Results for aluminium vacancies: outward shift of the neighbours and density of states near the Fermi level

The table below lists outward shift of the neighbours and density of states near the Fermi level for 13 aluminium vacancies, all calculated with PBE in VASP 6.6.1.

```
crystal,crystal structure,defect,mean outward shift of neighbours (Å),DOS within 0.4 eV of the Fermi level (states/eV per atom)
MgAl3B8,P6/mmm,"Al vacancy (site 2 of 2), cell of 47 atoms",-0.01,0.112
Al10WMo,P312,"Al vacancy (site 3 of 5), cell of 35 atoms",-0.02,0.283
Al12CoRu,Amm2,"Al vacancy (next to 9 Al and 2 Ru), cell of 27 atoms",-0.06,0.321
ZrAl3,I4/mmm,"Al vacancy (site 2 of 3), cell of 31 atoms",-0.04,0.324
SrAl4,I4/mmm,"Al vacancy (4-fold site), cell of 24 atoms",-0.26,0.338
Al5CuWMo,P4/mmm,"Al vacancy (next to 6 Al, 2 Cu, 2 Mo and 2 W), cell of 31 atoms",-0.06,0.356
Al3Ag,C2/m,"Al vacancy (next to 4 Ag and 8 Al), cell of 35 atoms",-0.04,0.380
Al8Cu3Rh,C2,"Al vacancy (site 4 of 4), cell of 35 atoms",-0.02,0.381
Al7Cu,Cmmm,"Al vacancy (next to 11 Al and 1 Cu), cell of 31 atoms",-0.06,0.392
Al12Mo,Im-3,"Al vacancy, cell of 25 atoms",-0.03,0.428
AlNiCu,Imm2,"Al vacancy, cell of 26 atoms",-0.04,0.439
Ti4AlCdC2,P-6m2,"Al vacancy, cell of 31 atoms",0.01,0.655
Hf2Al3Cu,R-3m,"Al vacancy, cell of 23 atoms",-0.07,0.801
```

The outward shift of the neighbours runs from -0.26 Å for the Al vacancy in SrAl4 up to 0.01 Å for the Al vacancy in Ti4AlCdC2. Knowing the density of states near the Fermi level of a crystal here tells you little about its outward shift of the neighbours.